Here are the lattice parameter a, elastic constant C11, bulk modulus and band gap for 9 crystals of the ReO3 type. All values were calculated with r2SCAN, using VASP.

```
crystal  a (Å)  C11 (GPa)  bulk modulus (GPa)  band gap (eV)
WSe3     4.906     177.98                83.4           0.00
OsO3     3.747     605.61               248.5           0.00
WS3      4.657     229.52               103.2           0.00
ReO3     3.766     650.49               259.2           0.00
MoO3     3.789     587.22               230.0           0.18
BiF3     4.520     195.78                76.1           3.51
YBr3     5.563      82.79                32.0           3.59
ScF3     4.042     254.49                93.8           6.97
YF3      4.350     208.72                77.3           7.97
```

Of all the crystals here, ReO3 has the highest elastic constant C11 (650.49 GPa), while YBr3 has the lowest (82.79 GPa). Crystals with a higher bulk modulus mostly have a higher elastic constant C11 as well. WSe3 and BiF3 go against this. The bulk modulus of WSe3 is higher (83.4 GPa against 76.1 GPa), but its elastic constant C11 is lower than that of BiF3 (177.98 GPa against 195.78 GPa).